**Crystals of three elements: shear modulus and bulk modulus**

For 13 crystals of three elements, the shear modulus and bulk modulus below were calculated with PET-MAD-S 1.6 in UPET. The mean atomic mass needs no calculation of the crystal. The formula gives it.

```
crystal    structure  shear modulus (GPa)  mean atomic mass (u)  bulk modulus (GPa)
InBi3N4        Pm-3m                77.73                   100               147.3
In2SbP            Cm                24.98                    96                52.6
ZrTa4C5         R-3m               148.46                    88               247.8
In5AsP4         Imm2                28.57                    77                62.6
In6AsP5         P3m1                28.71                    77                63.3
Sc2PBr3       P4/mmm                38.76                    60                60.9
HfV4C3      P6_3/mmc                31.94                    52               189.1
Al7As6P          R3m                40.56                    48                69.5
Mg6Se5S           Cm                17.57                    48                48.9
Ti8Si5Ge3       P2/m                35.71                    46               123.8
Si3As3N       P6_3/m                38.23                    46                77.8
Mg4CdS5          R3m                19.22                    37                58.3
MgZnO2        Pmn2_1                37.80                    30               122.3
```

ZrTa4C5 has the highest bulk modulus in the table, 247.8 GPa. Mg6Se5S has the lowest bulk modulus, 48.9 GPa. Where the shear modulus is higher, the bulk modulus tends to be higher as well. Al7As6P breaks this tendency: its shear modulus is higher than that of HfV4C3 (40.56 GPa against 31.94 GPa), yet its bulk modulus is lower (69.5 GPa against 189.1 GPa).